**Bulk modulus and density of states at the Fermi level for a set of crystals that contain boron**

We calculated the bulk modulus and density of states at the Fermi level of 9 crystals that contain boron with PBE in the unnamed code and give the results in the table. The mean atomic mass is not a calculated result. It follows directly from the formula.

| crystal | bulk modulus (GPa) | DOS at the Fermi level (states/eV per atom) | mean atomic mass (u) |
|---|---|---|---|
| TaAlB4 (Pmmm) | 243.49 | 0.21 | 41.9 |
| TaZnB4 (Pmmm) | 237.29 | 0.18 | 48.3 |
| TaGaB4 (Pmmm) | 217.57 | 0.22 | 49.0 |
| TaInB4 (Pmmm) | 197.10 | 0.25 | 56.5 |
| LaB5C (P4mm) | 189.14 | 0.21 | 29.3 |
| YB6 (Pm-3m) | 172.53 | 0.12 | 22.0 |
| GdB6 (Pm-3m) | 168.21 | 0.23 | 31.7 |
| MgB2 (P6/mmm) | 147.86 | 0.24 | 15.3 |
| Mg6Si2B (P-62m) | 62.49 | 0.21 | 23.6 |

The bulk modulus is highest for TaAlB4 (243.49 GPa) and lowest for Mg6Si2B (62.49 GPa). On the whole, the bulk modulus rises with the mean atomic mass: where the mean atomic mass is higher, the bulk modulus tends to be higher too. Compare TaInB4 and TaAlB4: the mean atomic mass is 56.5 u for TaInB4 and 41.9 u for TaAlB4, while the bulk modulus is 197.10 GPa and 243.49 GPa. So here the higher mean atomic mass goes with the lower bulk modulus. For TaAlB4 243.49 GPa, TaGaB4 217.57 GPa, TaInB4 197.10 GPa, where one element moves down its group, the bulk modulus goes down at each step.